**Results for crystals of space group P4/mmm, mean nearest-neighbour distance and density**

With r2SCAN in GPAW, the mean nearest-neighbour distance and density were calculated for 12 crystals of space group P4/mmm. The results are listed in the table. The mean atomic mass is fixed by the formula. It is not obtained from the calculations.

```
crystal  mean nearest-neighbour distance (Å)  mean atomic mass (u)  density (g/cm³)
TaHO2                                  1.908                  53.5              6.3
PbSbNO2                                2.185                  75.0              9.5
WMoSe6                                 2.453                  94.2              5.3
HfTaGe2                                2.654                 126.2             11.1
TiAl6W                                 2.687                  49.2              5.4
LiGa2Pd                                2.704                  63.2              7.3
In2SbAs                                2.938                 106.6              6.9
CsRbH2                                 3.106                  55.1              3.0
InSn                                   3.242                 116.8              7.3
NaPb3                                  3.409                 161.1              9.2
CaSnBi2                                3.424                 144.2              8.1
SrSnPb2                                3.500                 155.2              8.5
```

The mean nearest-neighbour distance ranges from 1.908 Å for TaHO2 to 3.500 Å for SrSnPb2. When the crystals are compared, a larger mean nearest-neighbour distance is usually matched by a higher mean atomic mass. One exception is CsRbH2 compared with HfTaGe2: CsRbH2 has the larger mean nearest-neighbour distance of the two (3.106 Å against 2.654 Å), yet its mean atomic mass is lower (55.1 u against 126.2 u).